The 10 crystals of three elements in the table were treated with PET-MAD-S 1.6 in UPET 0.3.1, and their mean nearest-neighbour distance and formation energy are given as calculated. The mean atomic mass requires no calculation, since the formula alone fixes it.

| crystal | structure | mean nearest-neighbour distance (Å) | formation energy (eV/atom) | mean atomic mass (u) |
|---|---|---|---|---|
| In2CdTe4 | P1 | 2.801 | −0.5144 | 121.78 |
| LaSF | P4/nmm | 2.709 | −3.5024 | 63.32 |
| In4SbAs3 | Amm2 | 2.665 | −0.3243 | 100.73 |
| KSn3P3 | Pnma | 2.659 | −0.2663 | 69.74 |
| InCuTe2 | R3m | 2.647 | −0.3290 | 108.39 |
| Hg6SeS5 | P3m1 | 2.579 | −0.2283 | 120.23 |
| NbRuC | P-62m | 2.342 | −0.0592 | 68.66 |
| Zr5HfN8 | R-3m | 2.121 | −1.8689 | 53.33 |
| CaLiF3 | cubic perovskite | 2.001 | −3.6870 | 20.80 |
| MgHfF6 | R-3 | 1.981 | −4.0097 | 39.60 |

Ordered by mean atomic mass, the crystals fall roughly into the same order of mean nearest-neighbour distance. One departure from this trend concerns Hg6SeS5 and LaSF. Although the mean atomic mass of Hg6SeS5 is higher (120.23 u versus 63.32 u), its mean nearest-neighbour distance is smaller (2.579 Å versus 2.709 Å). The mean nearest-neighbour distance ranges from 1.981 Å for MgHfF6 to 2.801 Å for In2CdTe4.